### Computed values for crystals that contain selenium: transverse speed of sound and elastic constant C11

The table lists the transverse speed of sound and elastic constant C11 of 11 crystals that contain selenium. All values were calculated with PBEsol in GPAW.

| crystal | transverse speed of sound (km/s) | C11 (GPa) |
|---|---|---|
| Ge4TeSe3 (R3m) | 2.33 | 109.6 |
| Cd6TeSe3S2 (P3m1) | 1.66 | 74.2 |
| Al4SeCN2 (I-42m) | 4.84 | 229.0 |
| Cd2HgSe3 (P3m1) | 1.53 | 76.3 |
| Cd4TeSe2S (P-42m) | 1.67 | 63.9 |
| ZnHgTeSe (R3m) | 1.56 | 70.7 |
| InAgSe2 (P-4m2) | 1.57 | 79.0 |
| Zn2HgTe2Se (I-4m2) | 1.76 | 84.3 |
| Pb3SeS2 (P-3m1) | 2.00 | 99.0 |
| MgPbSe2 (R-3m) | 2.15 | 94.0 |
| Pb6SeS5 (P-3m1) | 2.03 | 98.7 |

The transverse speed of sound ranges from 1.53 km/s for Cd2HgSe3 to 4.84 km/s for Al4SeCN2. In most cases, a higher elastic constant C11 goes with a higher transverse speed of sound. Exceptions may occur.

Cd2HgSe3 is an exception. Its elastic constant C11 is higher than that of Cd4TeSe2S (76.3 GPa against 63.9 GPa). Yet its transverse speed of sound, 1.53 km/s, is lower than that of Cd4TeSe2S, 1.67 km/s. A further exception is given by Pb3SeS2 and MgPbSe2. The elastic constant C11 of Pb3SeS2 is higher, 99.0 GPa compared with 94.0 GPa. Its transverse speed of sound, however, is lower: 2.00 km/s for Pb3SeS2, 2.15 km/s for MgPbSe2.